For 10 crystals of space group Pm-3n, the lattice parameter a and density were calculated at the LDA level using GPAW. The results are collected in the following table. The mean atomic mass follows from the formula alone and is not computed.

\begin{tabular}{lrrr}
\hline
crystal & a (Å) & density (g/cm³) & mean atomic mass (u) \\
\hline
W3Si & 4.8661 & 16.706 & 144.90 \\
Ta3Sb & 5.1957 & 15.736 & 166.15 \\
Nb3Hg & 5.1877 & 11.402 & 119.83 \\
Nb3Cd & 5.1811 & 9.340 & 97.78 \\
Mo3Si & 4.8266 & 9.331 & 78.98 \\
Nb3Ga & 5.0771 & 8.842 & 87.11 \\
Nb3Al & 5.0995 & 7.656 & 76.43 \\
V3Ge & 4.6650 & 7.375 & 56.36 \\
Cr3Si & 4.4310 & 7.027 & 46.02 \\
V3Si & 4.6137 & 6.118 & 45.23 \\
\hline
\end{tabular}

As a rule, though not without exception, a crystal with a larger lattice parameter a also has a higher mean atomic mass. Compare Nb3Cd and W3Si: the lattice parameter a is 5.1811 Å for Nb3Cd and 4.8661 Å for W3Si, so Nb3Cd has the larger lattice parameter a. Its mean atomic mass, however, is lower: 97.78 u against 144.90 u.